**Crystals that contain aluminium: effective hole mass and effective electron mass**

This table contains 11 crystals that contain aluminium. Their effective hole mass and effective electron mass were computed with r2SCAN in VASP.

```json
[
  {"crystal": "AlGa2InSb4", "structure": "Cm", "hole mass (mₑ)": 0.08, "electron mass (mₑ)": 0.039},
  {"crystal": "Al5Ga2In3As10", "structure": "Pm", "hole mass (mₑ)": 0.19, "electron mass (mₑ)": 0.088},
  {"crystal": "AlIn4AsP4", "structure": "Cm", "hole mass (mₑ)": 0.20, "electron mass (mₑ)": 0.093},
  {"crystal": "AlIn3B2N6", "structure": "Cm", "hole mass (mₑ)": 0.43, "electron mass (mₑ)": 0.228},
  {"crystal": "Al4As2PN", "structure": "Cm", "hole mass (mₑ)": 0.37, "electron mass (mₑ)": 0.232},
  {"crystal": "Al5AuS8", "structure": "F-43m", "hole mass (mₑ)": 0.94, "electron mass (mₑ)": 0.253},
  {"crystal": "Al5GaN6", "structure": "P3m1", "hole mass (mₑ)": 0.77, "electron mass (mₑ)": 0.312},
  {"crystal": "AlBAsN", "structure": "R3m", "hole mass (mₑ)": 0.30, "electron mass (mₑ)": 0.352},
  {"crystal": "MgAl2C2", "structure": "P-3m1", "hole mass (mₑ)": 0.61, "electron mass (mₑ)": 0.360},
  {"crystal": "Sc2AlInO6", "structure": "Cm", "hole mass (mₑ)": 3.32, "electron mass (mₑ)": 0.528},
  {"crystal": "LaAl2RuO6", "structure": "R32", "hole mass (mₑ)": 2.50, "electron mass (mₑ)": 1.574}
]
```

Among the crystals listed, LaAl2RuO6 has the largest effective electron mass, at 1.574 mₑ, and AlGa2InSb4 the smallest, at 0.039 mₑ. As a rule, crystals whose effective electron mass is larger also have a larger effective hole mass. The tendency is not followed by AlBAsN and AlIn3B2N6. Although the effective electron mass of AlBAsN is larger (0.352 mₑ against 0.228 mₑ), its effective hole mass is smaller than that of AlIn3B2N6 (0.30 mₑ against 0.43 mₑ). MgAl2C2 and Al5AuS8 constitute a further case that runs counter to the tendency. The effective electron mass is larger for MgAl2C2, at 0.360 mₑ versus 0.253 mₑ, whereas the effective hole mass is smaller for MgAl2C2 (0.61 mₑ) than for Al5AuS8 (0.94 mₑ).